Crystals of three elements: formation energy, shear modulus and volume per atom

For 11 crystals of three elements, the formation energy, shear modulus and volume per atom given here were calculated with PBEsol, using the unnamed plane-wave code.

| crystal | structure | formation energy (eV/atom) | shear modulus (GPa) | volume per atom (Å³) |
|---|---|---|---|---|
| ZnSiSb2 | I-42d | 0.0545 | 32.12 | 27.05 |
| CdBiO3 | R3 | -1.0619 | 35.29 | 14.35 |
| Ti3Cu2Mo | P-3m1 | -0.0989 | 39.91 | 14.37 |
| Lu4SeS3 | Pm-3m | -1.8586 | 43.22 | 19.38 |
| Al2AsP | P-6m2 | -0.3278 | 44.49 | 16.91 |
| TiCr3N4 | Pm-3m | -0.8476 | 157.61 | 8.73 |
| Hf3VN4 | Pm-3m | -1.6564 | 166.46 | 10.90 |
| Ti3CrN4 | Pm-3m | -1.5802 | 184.07 | 9.09 |
| Nb5MoN6 | P-31m | -1.0971 | 208.42 | 10.47 |
| TaNbN2 | Amm2 | -1.2892 | 221.36 | 10.44 |
| VMoN2 | P-6m2 | -0.9646 | 243.28 | 9.14 |

- The shear modulus ranges from 32.12 GPa for ZnSiSb2 to 243.28 GPa for VMoN2.
- For most pairs of crystals in the table, the one with the larger volume per atom has the lower shear modulus.
- Nb5MoN6 and TiCr3N4 illustrate that the relation is not strict: Nb5MoN6 has the larger volume per atom of the two (10.47 Å³ against 8.73 Å³), yet the higher shear modulus (208.42 GPa against 157.61 GPa).
- Averaged over the 6 crystals that contain nitrogen, the shear modulus is 196.87 GPa. For the others it is 39.01 GPa.